## Table of electron affinity and minimum direct gap for films with (11-20) faces

The following table holds calculated electron affinity and minimum direct gap for 6 films with (11-20) faces. The calculations used vdW-DF-C09 and were run in SIESTA.

```
crystal              crystal structure                     film  electron affinity (eV)  minimum direct gap (eV)
AlN(11-20)                    wurtzite                    9.4 Å                     3.0                      3.0
Li5Ga5Te8Se2(11-20)                  –  11 Å, Se at the surface                     4.4                      0.7
LiGaTe2(11-20)                       –  11 Å, Te at the surface                     4.4                      0.6
Li5Ga5Te8S2(11-20)                   –   11 Å, S at the surface                     4.3                      0.8
Tl2BrCl(11-20)                    R-3m                    6.8 Å                     3.4                      1.9
YTlS2(11-20)                      R-3m                    5.9 Å                     3.2                      1.2
```

- A larger minimum direct gap is, for the most part, accompanied by a smaller electron affinity.
- Tl2BrCl(11-20) and YTlS2(11-20) go against this tendency: Tl2BrCl(11-20) has the larger minimum direct gap of the two (1.9 eV against 1.2 eV), yet its electron affinity, 3.4 eV, is larger than that of YTlS2(11-20), 3.2 eV.
- Averaged over the 3 crystals that contain tellurium, the electron affinity is 4.4 eV. Over the remaining crystals it is 3.2 eV.